### Maximum gap near the Fermi level, defect formation energy, maximum shift of a host atom and outward shift of the neighbours for a set of point defects in crystals that contain indium

Given: the maximum gap near the Fermi level, defect formation energy, maximum shift of a host atom and outward shift of the neighbours of 10 point defects in crystals that contain indium, as calculated with PBEsol in VASP.

| crystal | crystal structure | defect | max. gap near the Fermi level (eV) | defect formation energy (eV) | max. shift of a host atom (Å) | mean outward shift of neighbours (Å) |
|---|---|---|---|---|---|---|
| In7As2P5 | Imm2 | P-on-As antisite, cell of 28 atoms | 0.237 | -0.029 | 0.078 | -0.06 |
| GaInN2 | P3m1 | N vacancy (site 4 of 8), cell of 47 atoms | 0.461 | 1.582 | 0.175 | -0.07 |
| Ga2In2AsP3 | Pmm2 | As-on-P antisite (site 2 of 2), cell of 32 atoms | 0.517 | 0.138 | 0.068 | 0.06 |
| Ga3InAs2P2 | Pmm2 | Ga vacancy (next to 2 As and 2 P), +1% biaxial strain in the (001) plane, cell of 31 atoms | 0.540 | 3.697 | 0.239 | -0.18 |
| Al2GaIn2P5 | Cm | P-on-In antisite (site 2 of 2), cell of 30 atoms | 0.683 | 2.058 | 0.223 | -0.09 |
| AlInBN3 | Cm | Al-on-In antisite (site 2 of 2), cell of 36 atoms | 1.005 | -3.092 | 0.242 | -0.19 |
| ScInN2 | P2/m | Sc-on-In antisite (site 2 of 2), cell of 24 atoms | 1.223 | -4.374 | 0.054 | -0.05 |
| Zn2Al3InO8 | Cm | Al vacancy (site 3 of 3), cell of 27 atoms | 1.990 | 11.488 | 0.324 | 0.15 |
| AlInO3 | R32 | O vacancy (next to 2 Al and 2 In), cell of 39 atoms | 2.143 | 3.574 | 0.366 | -0.09 |
| ScInO3 | R32 | Sc vacancy, cell of 39 atoms | 2.783 | 13.757 | 0.275 | 0.20 |

Crystals with a larger maximum shift of a host atom mostly have a higher defect formation energy. The Al-on-In antisite in AlInBN3 and the N vacancy in GaInN2 go against it. Although the maximum shift of a host atom of the Al-on-In antisite in AlInBN3 (0.242 Å) is larger than that of the N vacancy in GaInN2 (0.175 Å), its defect formation energy (-3.092 eV) is lower than the 1.582 eV of the N vacancy in GaInN2.